Calculated effective hole mass, minimum direct gap and effective electron mass of crystals of space group R3m

For 9 crystals of space group R3m, the effective hole mass, minimum direct gap and effective electron mass were determined by calculation. The method was vdW-DF-cx and the code was SIESTA 5.4.2. The geometries used here were obtained from earlier relaxations with PBE. The mean atomic mass listed in the table is obtained from the composition alone and not from the calculations. It should be borne in mind that such calculations cannot show whether every crystal considered here can be made, and some are purely hypothetical.

<table>
<tr><th>crystal</th><th>hole mass (mₑ)</th><th>minimum direct gap (eV)</th><th>mean atomic mass (u)</th><th>electron mass (mₑ)</th></tr>
<tr><td>Sc2Al2BN5</td><td>5.57</td><td>2.1</td><td>22.47</td><td>1.795</td></tr>
<tr><td>Y2Al2BN5</td><td>4.55</td><td>1.7</td><td>31.26</td><td>0.218</td></tr>
<tr><td>MgHfO3</td><td>1.70</td><td>2.7</td><td>50.16</td><td>0.394</td></tr>
<tr><td>MgTiO3</td><td>1.50</td><td>3.2</td><td>24.03</td><td>0.450</td></tr>
<tr><td>MgSnO3</td><td>1.48</td><td>1.2</td><td>38.20</td><td>0.177</td></tr>
<tr><td>ZnSiN2</td><td>0.56</td><td>0.7</td><td>30.37</td><td>0.211</td></tr>
<tr><td>Al2In2BN5</td><td>0.48</td><td>0.5</td><td>36.44</td><td>0.163</td></tr>
<tr><td>AlInP2</td><td>0.30</td><td>1.3</td><td>50.94</td><td>0.373</td></tr>
<tr><td>Mg2Zn2Te3Se</td><td>0.29</td><td>1.4</td><td>80.14</td><td>0.124</td></tr>
</table>

In broad terms, the effective electron mass tends to be larger where the minimum direct gap is larger. Mg2Zn2Te3Se and ZnSiN2 run counter to this tendency. The minimum direct gap of Mg2Zn2Te3Se (1.4 eV) exceeds that of ZnSiN2 (0.7 eV), whereas the effective electron mass of Mg2Zn2Te3Se (0.124 mₑ) is smaller than that of ZnSiN2 (0.211 mₑ). A mean minimum direct gap of 2.4 eV is obtained for the 3 crystals that contain oxygen, as opposed to 1.3 eV for the rest of the set. The largest minimum direct gap in the table belongs to MgTiO3 (3.2 eV), and the smallest to Al2In2BN5 (0.5 eV).